Crystals of four elements: minimum optical phonon frequency, elastic constant C33 and elastic constant C44

This section reports minimum optical phonon frequency, elastic constant C33 and elastic constant C44 of 6 crystals of four elements, computed with PET-OMat-S+D3(BJ) in UPET 0.3.1.

```
crystal,structure,min. optical phonon at Γ (cm⁻¹),C33 (GPa),C44 (GPa)
In8Te2Se3S3,P3m1,13,39,10.9
ZnCdHgTe3,P3m1,16,75,12.1
Zn3Cd3Te5S,P3m1,20,87,14.3
Cs4CdAsP,R3m,35,28,5.9
MgZn3Be2Se6,P31m,62,124,26.2
Sc2AlIn2N5,R3m,92,400,112.3
```

Crystals with a higher minimum optical phonon frequency tend to have a higher elastic constant C33 as well, though not in every case. Cs4CdAsP and ZnCdHgTe3 do not follow this tendency. Cs4CdAsP has the higher minimum optical phonon frequency (35 cm⁻¹ against 16 cm⁻¹), but its elastic constant C33 (28 GPa) is lower than that of ZnCdHgTe3 (75 GPa). Sc2AlIn2N5 has the highest minimum optical phonon frequency in this set (92 cm⁻¹). The lowest value is that of In8Te2Se3S3 (13 cm⁻¹). These calculations do not establish whether all of these crystals can be made. Some exist only on paper.